Minimum direct gap and ionisation energy of films with (100) faces: calculated values

Each row of the table is one of 8 films with (100) faces. The columns give minimum direct gap and ionisation energy, calculated with PBE and the program GPAW.

| crystal | crystal structure | film | minimum direct gap (eV) | ionisation energy (eV) |
|---|---|---|---|---|
| SiSn(100) | Pmma | 10.5 Å, H-capped | 1.034 | 4.52 |
| AlIn4P5(100) | I-4 | 18.5 Å | 1.100 | 4.41 |
| Si3Ge(100) | C2 | 6.7 Å, H-capped | 1.144 | 4.25 |
| TiO2(100) | – | 14 Å, O at the surface | 2.111 | 7.55 |
| MgZnO2(100) | Pmn2_1 | 6.6 Å | 2.246 | 5.79 |
| KAlF4(100) | I-4m2 | 11.0 Å | 6.176 | 8.82 |
| Si2Ge(100) | I-4m2 | 5.9 Å, H-capped | 1.483 | 4.79 |
| Al3AsP2(100) | I-4m2 | 9.9 Å | 1.146 | 5.52 |

The largest minimum direct gap in the table belongs to KAlF4(100), at 6.176 eV. The smallest belongs to SiSn(100), at 1.034 eV. A tendency appears when we sort by the ionisation energy. As the ionisation energy becomes higher, the minimum direct gap mostly becomes larger. SiSn(100) and Si3Ge(100) run against this tendency. Although SiSn(100) has the higher ionisation energy (4.52 eV, compared with 4.25 eV for Si3Ge(100)), its minimum direct gap of 1.034 eV is smaller than the 1.144 eV of Si3Ge(100).